All the values in the table below come from calculations, not measurements: LDA in VASP 6.6.1 was used to work out the density and volume per atom of 12 crystals that contain carbon.

```
crystal               density (g/cm³)  volume per atom (Å³)
LaYCF (R3m)                     6.453                16.651
HfTiC2 (P-6m2)                  9.649                10.772
Ta3AlC2 (P6_3/mmc)             12.757                12.883
NbMoSiC (Pmm2)                  7.226                13.154
Nb6CN2 (P312)                   8.259                13.348
Ti2TaC3 (Immm)                  8.552                10.121
Ta3MoC4 (Pmmm)                 13.394                10.644
TiSi7C8 (P3m1)                  3.367                10.498
Si4GeC (Imm2)                   3.268                16.684
PdSiC (half-Heusler)            6.329                12.813
Nb2C (P-31m)                    8.086                13.542
LiC12 (P6/mmm)                  2.322                 8.309
```

If you compare the density with the volume per atom, you will not find any clear pattern here. A useful rule is that density equals the mean atomic mass divided by the volume per atom. For a mass in u and a volume in Å³, multiply by 1.6605 to obtain g/cm³.